Crystals that contain indium and their calculated minimum direct gaps

What you see in the table are the minimum direct gaps of 10 crystals that contain indium, calculated with HSE06+D3(BJ) using VASP 6.6.1. These calculations use structures that were relaxed with a different method, PBE. The mean atomic mass is not a calculated result. It follows directly from the formula.

| crystal | minimum direct gap (eV) | mean atomic mass (u) |
|---|---|---|
| AlInO3 (P6_3/mmc) | 4.102 | 37.96 |
| AlIn3P4 (Amm2) | 1.785 | 61.92 |
| Ga2InP3 (P6_3mc) | 1.683 | 57.86 |
| GaInP2 (P-4m2) | 1.614 | 61.62 |
| GaIn2P3 (I-4m2) | 1.483 | 65.38 |
| Cs2InAgBr6 (Fm-3m) | 1.344 | 96.79 |
| AlIn5As4P2 (Cm) | 0.782 | 80.23 |
| In5As2P3 (R3m) | 0.623 | 81.69 |
| Cs2InCuBr6 (Fm-3m) | 0.395 | 92.36 |
| InSb (zinc blende) | 0.158 | 118.29 |

The minimum direct gap and the mean atomic mass mostly pull in opposite directions here. Where the minimum direct gap is larger, the mean atomic mass is usually lower. Cs2InAgBr6 and In5As2P3 go against the trend. Cs2InAgBr6 has the larger minimum direct gap of the two (1.344 eV versus 0.623 eV), but its mean atomic mass of 96.79 u is higher than the 81.69 u we get for In5As2P3. The minimum direct gap spans from 0.158 eV for InSb up to 4.102 eV for AlInO3.